## Comparison of films with (10-10) faces by surface energy and mean nearest-neighbour distance

Here you will find 9 films with (10-10) faces with their surface energy and mean nearest-neighbour distance, each value calculated using PBEsol as implemented in GPAW.

| crystal | crystal structure | film | surface energy (J/m²) | mean nearest-neighbour distance (Å) |
|---|---|---|---|---|
| Cd(10-10) | hcp | 10.2 Å | 0.541 | 2.926 |
| AuPdSn2(10-10) | P-3m1 | 10.8 Å | 0.902 | 2.714 |
| AlAg(10-10) | R-3m | 6.7 Å | 0.971 | 2.660 |
| CrPtTe4(10-10) | P-3m1 | 6.9 Å | 0.667 | 2.618 |
| Zn(10-10) | hcp | 11.3 Å | 0.838 | 2.586 |
| CuI(10-10) | wurtzite | 7.3 Å | 0.157 | 2.514 |
| CuCl(10-10) | wurtzite | 6.4 Å | 0.082 | 2.224 |
| BP(10-10) | wurtzite | 16.5 Å | 1.677 | 1.926 |
| ZnO(10-10) | wurtzite | 5.6 Å | 0.936 | 1.873 |

At 2.926 Å, Cd(10-10) tops the table in mean nearest-neighbour distance, while ZnO(10-10) sits at the bottom with 1.873 Å. Knowing the surface energy of a crystal here tells you little about its mean nearest-neighbour distance, because the two do not track each other in any clear way.